Crystals that contain calcium: density and volume per atom

Below are the density and volume per atom of 8 crystals that contain calcium. Each value was computed with PET-OMAD-S in UPET.

| crystal | density (g/cm³) | volume per atom (Å³) |
|---|---|---|
| Ca2HgH6 (I4/mmm) | 4.89 | 10.823 |
| Ca2ZnWO6 (Fm-3m) | 5.90 | 11.976 |
| SrCa2F6 (I4/mmm) | 3.68 | 14.125 |
| Ba2CaMoO6 (Fm-3m) | 5.78 | 14.549 |
| Ca5Mg3C16 (Fmmm) | 2.10 | 15.306 |
| CaMgAsBr (Pmm2) | 2.87 | 31.670 |
| SrCa2La (P4/mmm) | 3.12 | 40.848 |
| K2Ba3Ca3 (R3m) | 2.36 | 53.582 |

No crystal in the table exceeds the density of Ca2ZnWO6, which is 5.90 g/cm³, and none falls below that of Ca5Mg3C16, which is 2.10 g/cm³. In most of the table, where the density is higher, the volume per atom is smaller. The tendency does not hold for SrCa2La and Ca5Mg3C16. The density of SrCa2La, 3.12 g/cm³, is higher than that of Ca5Mg3C16, 2.10 g/cm³, but its volume per atom, 40.848 Å³, is larger than the 15.306 Å³ of Ca5Mg3C16. SrCa2La has the larger volume per atom, yet it is denser than Ca5Mg3C16. The reason is the mean atomic mass: 77 u for SrCa2La against 19 u for Ca5Mg3C16. Density is mean atomic mass divided by volume per atom, so the heavier atoms more than offset the extra volume. Such calculations leave open whether all these crystals can be made. Several of them exist only on paper.